Calculations with PET-OMat-S in UPET give the volume per atom and maximum zone-centre phonon frequency without LO shift of the 11 crystals that contain cobalt listed here. Unlike the other columns, the mean atomic mass is not calculated but taken from the formula of each crystal.

```
crystal        structure  mean atomic mass (u)  volume per atom (Å³)  max. phonon at Γ, no LO shift (cm⁻¹)
KCoO4             I4_1/a                 27.00                 16.71                                   855
TiCo2MoSi2        P2_1/m                 52.98                 12.79                                   435
Lu2TiCoO6          Fm-3m                 55.27                 11.17                                   828
Fe3Co               Pmma                 56.62                 11.50                                   307
LiAlCo4Se8         F-43m                 64.39                 19.01                                   326
Ga3CoCu             P3m1                 66.33                 14.54                                   254
Co3Ni2Ru3           Pmm2                 74.67                 11.77                                   255
HfCoSi      half-Heusler                 88.50                 16.11                                   256
Ta2Co3Mo3           Amm2                103.32                 14.53                                   246
FeCoNi3Pt3         P-4m2                109.51                 12.91                                   242
Co3Au3Sn2           Pmm2                125.64                 16.58                                   181
```

Among these crystals, the volume per atom is largest for LiAlCo4Se8 and smallest for Lu2TiCoO6, at 19.01 Å³ and 11.17 Å³ respectively. There is no obvious connection here between the mean atomic mass and the volume per atom. Not all of these crystals have necessarily been made. Such calculations cannot tell which can be, and some exist only on paper.